You'll find 11 crystals of space group Pmn2_1 listed below together with their Young's modulus and density, each calculated with PET-OMat-S using UPET.

\begin{tabular}{lrr}
\hline
crystal & Young's modulus (GPa) & density (g/cm³) \\
\hline
Hf3MoN4 & 420.10 & 12.5 \\
CoPtSi2 & 211.93 & 9.5 \\
TaNiSi2 & 142.36 & 9.2 \\
Ta2NbCrP4 & 256.25 & 8.6 \\
CrFeBAs & 130.58 & 7.1 \\
MnCoB2 & 378.50 & 7.0 \\
HfVO4 & 129.48 & 6.3 \\
TiWO5 & 160.77 & 5.4 \\
ScGaN2 & 156.12 & 4.5 \\
MgCoO2 & 100.01 & 3.9 \\
BaCaH4 & 49.28 & 3.3 \\
\hline
\end{tabular}

The density ranges from 3.3 g/cm³ for BaCaH4 up to 12.5 g/cm³ for Hf3MoN4. Broadly, the higher the Young's modulus, the higher the density, though the rule is not strict. There are exceptions, such as MnCoB2 compared with TaNiSi2. The Young's modulus is higher for MnCoB2, at 378.50 GPa rather than 142.36 GPa, and yet the density is lower, at 7.0 g/cm³ rather than 9.2 g/cm³. Likewise, TiWO5 has a Young's modulus of 160.77 GPa and CrFeBAs one of 130.58 GPa, so the Young's modulus of TiWO5 is higher. Even so, the density of TiWO5 (5.4 g/cm³) is lower than that of CrFeBAs (7.1 g/cm³). Averaged over the 3 crystals that contain oxygen, the density is 5.2 g/cm³. For the others it is 7.7 g/cm³.